PBEsol calculations in the unnamed code gave the elastic constant C33, mean nearest-neighbour distance, c-axis phonon-limited resistivity at 300 K and electron–phonon coupling constant listed here for 12 crystals that contain rhodium.

| crystal | structure | C33 (GPa) | mean nearest-neighbour distance (Å) | c-axis phonon-limited resistivity at 300 K (μΩ cm) | electron–phonon coupling λ |
|---|---|---|---|---|---|
| LaGa3Rh | I4mm | 143.30 | 2.598 | 52.25 | 0.7 |
| Ta2CuRh | I4/mmm | 343.14 | 2.754 | 20.11 | 0.6 |
| Ti2Al2Cu2PtRh | P-4m2 | 203.25 | 2.615 | 77.01 | 0.6 |
| Al4CuRh | I422 | 213.00 | 2.537 | 22.89 | 0.6 |
| AuRhSn2 | P-3m1 | 241.60 | 2.698 | 22.85 | 0.4 |
| PtRhIr2 | P4mm | 510.71 | 2.681 | 8.64 | 0.4 |
| Cu2PtRh | P4mm | 239.19 | 2.547 | 17.49 | 0.3 |
| Cu6RhIr | P-6m2 | 340.73 | 2.556 | 26.30 | 0.3 |
| AlNiRh | P3m1 | 414.32 | 2.464 | 17.80 | 0.2 |
| TaCo2Rh | P4/mmm | 413.13 | 2.599 | 10.35 | 0.2 |
| NbAl5Rh4 | P4/mmm | 275.04 | 2.592 | 14.75 | 0.2 |
| Cu6PtRh | P-6m2 | 317.19 | 2.555 | 10.08 | 0.2 |

Where the c-axis phonon-limited resistivity at 300 K was higher, the elastic constant C33 was mostly lower. Against this tendency, Cu6RhIr had a higher c-axis phonon-limited resistivity at 300 K than Cu2PtRh (26.30 μΩ cm and 17.49 μΩ cm) but a higher elastic constant C33 (340.73 GPa and 239.19 GPa).